Calculated maximum atomic spin moment and volume per atom for crystals of space group Cmce that contain phosphorus

Using VASP with PBE, the maximum atomic spin moment and volume per atom were calculated for 12 crystals of space group Cmce that contain phosphorus. The table shows the results.

| crystal | max. spin moment of an atom (μB) | volume per atom (Å³) |
|---|---|---|
| MnSiP | 0.00 | 12.4 |
| Ta2Ni3P4 | 0.00 | 13.0 |
| Hf2Fe3Si2P2 | 0.00 | 13.1 |
| BaV4P4 | 1.77 | 17.9 |
| K2CdCoP2 | 1.53 | 23.9 |
| K2InNiP2 | 0.00 | 24.2 |
| Sr3MnP3 | 2.88 | 26.3 |
| Sr3VP3 | 0.77 | 26.7 |
| Ba2CaMnP3 | 2.86 | 27.8 |
| Ba2SrNiP3 | 0.00 | 28.1 |
| Ba3MnP3 | 3.35 | 30.3 |
| Rb2MnInP2 | 3.62 | 34.6 |

A larger maximum atomic spin moment mostly goes with a larger volume per atom in this table. Against this tendency, BaV4P4 has a larger maximum atomic spin moment than Ba2SrNiP3 (1.77 μB against 0.00 μB) and still a smaller volume per atom (17.9 Å³ against 28.1 Å³). The volume per atom ranges from 12.4 Å³ for MnSiP to 34.6 Å³ for Rb2MnInP2.